## Summary of calculated density of states near the Fermi level, lattice parameter a and density in crystals of space group P4mm that contain cadmium

This table covers 7 crystals of space group P4mm that contain cadmium. The density of states near the Fermi level, lattice parameter a and density shown for each were computed with PBE, and the runs were done in GPAW 26.7.0.

| crystal | DOS within 0.2 eV of the Fermi level (states/eV per atom) | a (Å) | density (g/cm³) |
|---|---|---|---|
| Zn4CdTe4Se | 0.351 | 3.984 | 5.11 |
| Cd3CoAgAu3 | 0.554 | 4.268 | 12.54 |
| Zn2CdAsP | 0.230 | 4.003 | 5.42 |
| Cd3CoAgRu3 | 1.101 | 4.017 | 10.13 |
| ZnAlCd | 0.296 | 2.965 | 5.93 |
| Cd3CoNi3Ag | 1.062 | 4.176 | 9.18 |
| TiCdNiCu | 0.480 | 3.118 | 7.79 |

There is a tendency for the density of states near the Fermi level and the density to rise together, so a higher density of states near the Fermi level usually comes with a higher density. Compare Zn4CdTe4Se and Zn2CdAsP. The density of states near the Fermi level is higher for Zn4CdTe4Se (0.351 states/eV per atom against 0.230 states/eV per atom), but the density of Zn4CdTe4Se is lower (5.11 g/cm³ against 5.42 g/cm³), contrary to the trend. The density of states near the Fermi level spans from 0.230 states/eV per atom for Zn2CdAsP to 1.101 states/eV per atom for Cd3CoAgRu3. Crystals that contain cobalt, 3 in this table, average 0.906 states/eV per atom in density of states near the Fermi level, while the others average 0.339 states/eV per atom.